This entry collects volume per atom, minimum optical phonon frequency and maximum zone-centre phonon frequency without LO shift for 14 crystals that contain silver. None of the values is measured: I calculated all of them in VASP with PBEsol.

| crystal | volume per atom (Å³) | min. optical phonon at Γ (cm⁻¹) | max. phonon at Γ, no LO shift (cm⁻¹) |
|---|---|---|---|
| NbVAg2O6 (Fm-3m) | 11.3 | −325 | 895.5 |
| TaNbAg2O6 (R-3) | 11.9 | −91 | 882.7 |
| TiAlCoAg (P4mm) | 14.0 | 106 | 316.8 |
| AgRu3 (Cmmm) | 14.0 | −60 | 253.2 |
| SrAgO2 (P4/mmm) | 14.6 | 94 | 564.8 |
| Li2AlAg (Heusler) | 14.7 | 138 | 408.9 |
| AlCuAg (half-Heusler) | 16.5 | 174 | 243.8 |
| Ag3Hg (Cu3Au type) | 17.6 | 88 | 152.4 |
| MgAg (R-3m) | 18.1 | 121 | 231.5 |
| Cu2Ag2TeSe (P4mm) | 18.1 | 31 | 165.7 |
| SrMgAgN (F-43m) | 18.6 | −193 | 186.4 |
| MgAgAs (half-Heusler) | 19.8 | 138 | 206.1 |
| BaMgAgN (F-43m) | 20.8 | −169 | 165.6 |
| AlAgTe2 (P-4m2) | 29.9 | 39 | 336.3 |

- The largest volume per atom in the table belongs to AlAgTe2 (29.9 Å³), the smallest to NbVAg2O6 (11.3 Å³).
- On the whole, the maximum zone-centre phonon frequency without LO shift is lower where the volume per atom is larger.
- AlAgTe2 has a larger volume per atom than Ag3Hg (29.9 Å³ against 17.6 Å³), yet its maximum zone-centre phonon frequency without LO shift is higher: 336.3 cm⁻¹ against 152.4 cm⁻¹.
- Taking only the 3 crystals that contain oxygen, I get a mean volume per atom of 12.6 Å³. For the rest the mean is 18.4 Å³.

A negative entry in the phonon table is not a true negative frequency but an imaginary one, and it tells me that the structure cannot be stable in this form.